Calculations with SCAN in VASP 6.6.1 give the volume per atom and band gap of 14 crystals of three elements. The table collects the results. The column for mean atomic mass is taken from the formula alone, not from the calculations.

```
crystal                    volume per atom (Å³)  band gap (eV)  mean atomic mass (u)
In4Sb3As (Amm2)                          33.093           0.00                   112
MgNiH3 (cubic perovskite)                 7.171           0.00                    17
CaAl2Si2 (P-3m1)                         20.949           0.00                    30
GaIn2Sb3 (I-4m2)                         32.676           0.00                   111
CaMoO4 (I4_1/a)                          12.851           3.75                    33
Sr2CaS3 (P-3m1)                          25.954           2.85                    52
KLiTe (P4/nmm)                           29.919           3.04                    58
In2SbN (P-4m2)                           23.739           0.00                    91
TiTaN2 (Imm2)                            10.201           0.00                    64
WMoO6 (Cmm2)                             13.954           1.46                    47
TiGeO4 (P2_1/c)                           9.930           1.90                    31
Ga2AsN (P-4m2)                           16.449           0.00                    57
AgNbO3 (P4mm)                            12.817           1.75                    50
MgZn3O4 (Amm2)                           12.268           1.71                    36
```

On the whole, the mean atomic mass is higher where the volume per atom is larger. This is a tendency, not a law. Compare CaAl2Si2 and TiTaN2. The volume per atom of CaAl2Si2 is larger, at 20.949 Å³ against 10.201 Å³. Yet its mean atomic mass is lower: 30 u against 64 u.